### Table of density of states near the Fermi level and net spin moment per atom for crystals that contain tantalum

For 8 crystals that contain tantalum, the table gives the density of states near the Fermi level and net spin moment per atom as calculated with LDA in FLEUR. The crystal structures had been relaxed with PBEsol beforehand.

| crystal | DOS within 0.2 eV of the Fermi level (states/eV per atom) | net moment per atom (μB) |
|---|---|---|
| TaMn (Cmmm) | 1.11 | 0.000 |
| Ta2CrC3 (Immm) | 0.54 | 0.281 |
| Ta2FeRu (P4/mmm) | 0.75 | 0.323 |
| TaCrN2 (P4/mmm) | 0.43 | 0.538 |
| TaRu2Ge (P4/mmm) | 0.98 | 0.000 |
| TaNbCo4 (F-43m) | 1.54 | 0.000 |
| TiTaCoRu (Pmmm) | 1.04 | 0.269 |
| TaCoW2 (F-43m) | 1.04 | 0.288 |

Highest value of density of states near the Fermi level: TaNbCo4, 1.54 states/eV per atom. Lowest value: TaCrN2, 0.43 states/eV per atom. In most cases, a crystal whose density of states near the Fermi level is higher has a smaller net spin moment per atom. TiTaCoRu and TaRu2Ge run against this tendency. TiTaCoRu has the higher density of states near the Fermi level, 1.04 states/eV per atom against 0.98 states/eV per atom, but its net spin moment per atom, 0.269 μB, is larger than the 0.000 μB of TaRu2Ge. The 3 crystals that contain cobalt have a mean density of states near the Fermi level of 1.21 states/eV per atom. The others have a mean of 0.76 states/eV per atom.